Listed are 11 crystals that contain vanadium and their maximum zone-centre phonon frequency without LO shift, density, shear modulus and elastic constant C12. The calculations used PET-OMat-S and were carried out in UPET 0.3.1.

| crystal | structure | max. phonon at Γ, no LO shift (cm⁻¹) | density (g/cm³) | shear modulus (GPa) | C12 (GPa) |
|---|---|---|---|---|---|
| VSi5C6 | P3m1 | 880.7 | 3.4 | 133 | 108.24 |
| NaVCuN2 | P-4m2 | 519.9 | 4.0 | 33 | 94.76 |
| Ti3V3Si2Ge | P-62m | 384.4 | 5.3 | 70 | 114.90 |
| LiVTe2 | R-3m | 209.1 | 5.5 | 13 | 23.58 |
| VIn2CS | P-6m2 | 535.4 | 5.6 | 23 | 73.50 |
| NbV3C4 | Pm-3m | 719.0 | 6.3 | 188 | 120.49 |
| Zr3VC4 | Pm-3m | 578.5 | 6.4 | 162 | 104.20 |
| TiV2MoN4 | P3m1 | 652.0 | 6.8 | 226 | 144.51 |
| HfTi4V2N7 | R3m | 583.3 | 7.0 | 147 | 152.67 |
| VFeAs2 | P-3m1 | 284.0 | 7.1 | 55 | 91.36 |
| TaVC2 | P3m1 | 668.1 | 8.4 | 59 | 206.05 |

Among these crystals, VSi5C6 has the highest maximum zone-centre phonon frequency without LO shift (880.7 cm⁻¹) and LiVTe2 the lowest maximum zone-centre phonon frequency without LO shift (209.1 cm⁻¹). The elastic constant C12 mostly follows the maximum zone-centre phonon frequency without LO shift. A higher maximum zone-centre phonon frequency without LO shift usually comes with a higher elastic constant C12. VSi5C6 and HfTi4V2N7 go against this. Although VSi5C6 has the higher maximum zone-centre phonon frequency without LO shift of the two (880.7 cm⁻¹ and 583.3 cm⁻¹), its elastic constant C12 of 108.24 GPa is lower than the 152.67 GPa of HfTi4V2N7. Of the crystals listed, 5 contain carbon. Their mean maximum zone-centre phonon frequency without LO shift is 676.3 cm⁻¹, while the remaining crystals average 438.8 cm⁻¹.

These are calculated crystals, and the calculations do not show that all of them can be made. Some have never existed outside of paper.